I run r2SCAN+SOC calculations in the unnamed plane-wave code for 11 crystals that contain gallium, and the table shows the resulting minimum direct gaps. I relaxed the crystal structures beforehand with r2SCAN, a different method from the one behind these values. The column with the mean atomic mass needs no calculation beyond the formula.

| crystal | structure | mean atomic mass (u) | minimum direct gap (eV) |
|---|---|---|---|
| Ga3In2As5 | I-4m2 | 81.34 | 0.300 |
| Ga3In2As2P3 | R3m | 68.16 | 0.477 |
| AlGa4P4N | R3m | 44.38 | 0.574 |
| Al3Ga2Sb5 | I-4m2 | 82.92 | 0.773 |
| YSc2GaN4 | I4/mmm | 38.07 | 0.880 |
| AlGa2N3 | C2/m | 34.74 | 1.506 |
| Al3Ga2As5 | I-4m2 | 59.50 | 1.522 |
| YAlGa2N4 | R3m | 38.92 | 1.806 |
| Sc2GaIn2N5 | Cm | 45.93 | 2.396 |
| Ga2O3 | Pna2_1 | 37.49 | 3.157 |
| LiGaMo2O8 | P-1 | 33.05 | 4.007 |

I see a tendency for the minimum direct gap to be smaller in crystals whose mean atomic mass is higher. Against this tendency, Sc2GaIn2N5 has a higher mean atomic mass than YSc2GaN4 (45.93 u against 38.07 u) and yet a larger minimum direct gap (2.396 eV against 0.880 eV). The minimum direct gap ranges from 0.300 eV for Ga3In2As5 up to 4.007 eV for LiGaMo2O8. YSc2GaN4 has a minimum direct gap of 0.880 eV and Ga2O3 one of 3.157 eV, although their mean atomic mass is almost the same (38.07 u and 37.49 u). The crystals that contain arsenic (3 of them) have a mean minimum direct gap of 0.766 eV, the others one of 1.887 eV.